Table of change in volume per atom, distance to the site's neighbours and substitution energy: titanium-doped crystals

For this sheet I ran MACE-MPA-0 calculations in MACE 0.3.16 on 10 titanium-doped crystals. The table gives the resulting change in volume per atom, distance to the site's neighbours and substitution energy.

| crystal | crystal structure | defect | change in volume (%) | mean distance to neighbours (Å) | substitution energy (eV) |
|---|---|---|---|---|---|
| Ga2Te3 | I4_1md | Ti-doped, cell of 30 atoms | 0.752 | 2.73 | −0.182 |
| W | bcc | Ti-doped, cell of 32 atoms | 0.084 | 2.75 | −0.775 |
| TaB2 | P6/mmm | Ti-doped, cell of 24 atoms | −0.591 | 2.42 | −1.540 |
| ScAg | CsCl type | Ti-doped, cell of 32 atoms | −1.018 | 2.93 | 0.971 |
| InCd2AgS4 | I-42m | Ti-doped, cell of 40 atoms | −1.149 | 2.31 | −1.409 |
| Sc2Si2O7 | C2/m | Ti-doped, cell of 55 atoms | −1.185 | 2.03 | 1.686 |
| ScNbCo2Sb2 | R3m | Ti-doped, cell of 24 atoms | −1.245 | 2.81 | 0.414 |
| Sc | hcp | Ti-doped, cell of 36 atoms | −1.301 | 3.18 | 0.327 |
| HfO2 | P4_2/nmc | Ti-doped, +0.5% biaxial strain in the (001) plane, cell of 24 atoms | −1.569 | 1.90 | 1.779 |
| CaGe2 | CdI2 type | Ti-doped, cell of 27 atoms | −1.795 | 2.74 | 1.835 |

I find the largest change in volume per atom for Ti-doped Ga2Te3 (0.752 %) and the smallest for Ti-doped CaGe2 (−1.795 %). The substitution energy and the change in volume per atom tend to move in opposite directions: where the substitution energy is higher, the change in volume per atom is mostly smaller. Not every pair follows this. For Ti-doped Ga2Te3 the substitution energy is −0.182 eV and for Ti-doped TaB2 it is −1.540 eV, so Ti-doped Ga2Te3 has the higher substitution energy, yet the change in volume per atom of Ti-doped Ga2Te3, 0.752 %, is larger than that of Ti-doped TaB2, −0.591 %. Comparing Ti-doped ScAg with Ti-doped Sc gives another exception: although Ti-doped ScAg has the higher substitution energy, 0.971 eV against 0.327 eV, its change in volume per atom (−1.018 %) is larger than that of Ti-doped Sc (−1.301 %). Each defect is neutral, and any atom added or removed is exchanged with its pure element.